Mean nearest-neighbour distance and surface energy of films with (100) faces that contain nickel

Below you'll find the mean nearest-neighbour distance and surface energy of 9 films with (100) faces that contain nickel. Everything was calculated in LAMMPS at the EAM level.

```
crystal        crystal structure    film  mean nearest-neighbour distance (Å)  surface energy (J/m²)
CoNiPt(100)               P4/nmm   3.9 Å                                2.489                   2.64
NiCu2(100)                  C2/m  11.4 Å                                2.506                   2.59
Ni2Cu5(100)                 C2/m  12.4 Å                                2.515                   2.44
Fe2Ni5(100)                 C2/m  10.0 Å                                2.427                   1.99
FeNi4Pd2(100)               C2/m   8.5 Å                                2.505                   1.84
Fe5Ni2(100)                 C2/m   4.1 Å                                2.440                   1.72
Ni3Mo(100)                  Pmmn   4.2 Å                                2.457                   1.64
Al2Ni(100)                  C2/m  18.9 Å                                2.507                   1.61
NiPd(100)                   C2/m   8.7 Å                                2.556                   1.55
```

As far as this table goes, surface energy and mean nearest-neighbour distance look unrelated. Of all the crystals listed, CoNiPt(100) comes out with the highest surface energy, 2.64 J/m², while NiPd(100) has the lowest, 1.55 J/m².